Crystals that contain cadmium: calculated band gap and effective hole mass

For 7 crystals that contain cadmium, the band gap and effective hole mass were calculated with optB88-vdW using CP2K and are given below. The crystal structures were relaxed beforehand with PBEsol. The mean atomic mass is not a calculated result but follows directly from the formula.

| crystal | mean atomic mass (u) | band gap (eV) | hole mass (mₑ) |
|---|---|---|---|
| MgCd3Se3S (R3m) | 78.8 | 0.87 | 0.27 |
| ZnCd4Se3S2 (Imm2) | 81.6 | 0.77 | 0.22 |
| Nb2ZnCdS7 (C2) | 53.5 | 0.69 | 0.51 |
| Mg2Cd4Te3Se3 (P3m1) | 93.2 | 0.54 | 0.26 |
| Cd10Se9S (Cm) | 93.3 | 0.55 | 0.16 |
| ZnCd3HgTe5 (P1) | 124.1 | 0.42 | 0.10 |
| Mg3Cd5SeS7 (P3m1) | 58.6 | 1.17 | 0.45 |

Mg3Cd5SeS7 shows the largest band gap in the table, 1.17 eV, while ZnCd3HgTe5 shows the smallest, 0.42 eV. As a tendency, the mean atomic mass is lower for the crystals with a larger band gap. MgCd3Se3S and Nb2ZnCdS7 run against this tendency. The band gap is 0.87 eV for MgCd3Se3S and 0.69 eV for Nb2ZnCdS7, but the mean atomic mass of MgCd3Se3S, 78.8 u, is higher than that of Nb2ZnCdS7, 53.5 u.